### Table of density and mean nearest-neighbour distance for crystals of space group P-4m2

The following entries cover 10 crystals of space group P-4m2. Their density and mean nearest-neighbour distance are calculated values, obtained with r2SCAN+rVV10 in the unnamed plane-wave code. The mean atomic mass is not a calculated result but follows directly from the formula.

| crystal | density (g/cm³) | mean atomic mass (u) | mean nearest-neighbour distance (Å) |
|---|---|---|---|
| B2AsN | 4.83 | 27.64 | 1.779 |
| Li2MnCoP2 | 3.99 | 31.62 | 2.335 |
| GaCuSe2 | 5.62 | 72.80 | 2.396 |
| Ti2Co2SbAs | 7.35 | 68.38 | 2.458 |
| ZrTiNi2Ge2 | 7.09 | 66.96 | 2.469 |
| MgMnSe2 | 3.89 | 59.30 | 2.535 |
| ZrTiCo2Bi2 | 10.02 | 112.49 | 2.621 |
| ZnHgI4 | 5.65 | 128.93 | 2.722 |
| AlGaBi2 | 6.73 | 128.67 | 2.741 |
| Cs2Pb2I3Cl3 | 4.50 | 116.73 | 3.165 |

- No crystal in the table exceeds the mean nearest-neighbour distance of Cs2Pb2I3Cl3, which is 3.165 Å, and none falls below that of B2AsN, which is 1.779 Å.
- Crystals with a higher mean atomic mass tend to have a larger mean nearest-neighbour distance as well, although the relation is not strict.
- Compared with MgMnSe2, GaCuSe2 has the higher mean atomic mass (72.80 u against 59.30 u) and yet the smaller mean nearest-neighbour distance (2.396 Å against 2.535 Å).

Calculations of this kind do not show whether all of these crystals can be made, and some exist only on paper.